## Computed maximum atomic spin moment and density of states near the Fermi level across cobalt-doped crystals

For 14 cobalt-doped crystals, we calculated maximum atomic spin moment and density of states near the Fermi level with r2SCAN, using the unnamed code. The results are given in the following table.

| crystal | crystal structure | defect | max. spin moment of an atom (μB) | DOS within 0.4 eV of the Fermi level (states/eV per atom) |
|---|---|---|---|---|
| Ti3Ni13 | P-6m2 | Co-doped, cell of 48 atoms | 1.33 | 0.767 |
| Ti2PdPt9 | P4/mmm | Co-doped, cell of 24 atoms | 2.01 | 0.668 |
| MnRu2Sb | Heusler | Co-doped, cell of 32 atoms | 3.83 | 0.569 |
| NbCuPd6 | P4/mmm | Co-doped, cell of 32 atoms | 2.36 | 0.691 |
| Rh | fcc | Co-doped, cell of 27 atoms | 2.20 | 1.336 |
| CrMo3N4 | P-3m1 | Co-doped, cell of 32 atoms | 2.35 | 0.333 |
| AlNi | CsCl type | Co-doped, cell of 32 atoms | 2.06 | 0.462 |
| CuPd | CsCl type | Co-doped, cell of 32 atoms | 2.06 | 0.774 |
| CuAu | P4/mmm | Co-doped, cell of 32 atoms | 2.14 | 0.304 |
| TiTaO4 | I4_1md | Co-doped, cell of 36 atoms | 2.53 | 0.239 |
| ThRu2 | I4_1/amd | Co-doped, +1% biaxial strain in the (001) plane, cell of 24 atoms | 1.69 | 0.991 |
| PtMo3 | Pm-3n | Co-doped, cell of 32 atoms | 1.86 | 0.962 |
| ZrNi2Si2 | I4/mmm | Co-doped, cell of 25 atoms | 1.13 | 0.526 |
| MnPt7 | Fm-3m | Co-doped, cell of 32 atoms | 4.29 | 1.005 |

At the upper end of the density of states near the Fermi level column stands Co-doped Rh with 1.336 states/eV per atom. At the lower end stands Co-doped TiTaO4 with 0.239 states/eV per atom. No clear connection between the density of states near the Fermi level and the maximum atomic spin moment can be seen in these data. The density of states near the Fermi level is almost equal for Co-doped ThRu2 (0.991 states/eV per atom) and Co-doped MnPt7 (1.005 states/eV per atom), whereas the maximum atomic spin moment is 1.69 μB for the former and 4.29 μB for the latter.